**Computed minimum direct gaps for crystals of four elements**

I calculated the minimum direct gaps of 9 crystals of four elements with HSE06 in VASP 6.6.1, and the table below lists the results. Before these runs, the structures were relaxed with r2SCAN. Unlike the other columns, the mean atomic mass is not computed but read off the formula.

| crystal | structure | mean atomic mass (u) | minimum direct gap (eV) |
|---|---|---|---|
| SrAl2B2O7 | R32 | 22.93 | 6.41 |
| YSc2AlO6 | R-3 | 30.18 | 6.24 |
| Lu2YAlO6 | R-3 | 56.18 | 5.66 |
| LuTa2AlO8 | P2 | 57.65 | 5.50 |
| Sr3HfSn2O9 | P4/mmm | 54.85 | 4.03 |
| MgZnCd2Se4 | R3m | 78.80 | 1.96 |
| AlGaBP3 | P3m1 | 33.41 | 1.88 |
| Bi4TeSeO4 | Cmmm | 110.65 | 1.60 |
| Ga3In2SbAs4 | R3m | 86.03 | 0.27 |

I get the smallest minimum direct gap for Ga3In2SbAs4 (0.27 eV) and the largest minimum direct gap for SrAl2B2O7 (6.41 eV). I see a tendency for the mean atomic mass to be lower where the minimum direct gap is larger. Compare LuTa2AlO8 and AlGaBP3. The minimum direct gap of LuTa2AlO8 is larger (5.50 eV against 1.88 eV), and still its mean atomic mass is higher (57.65 u against 33.41 u).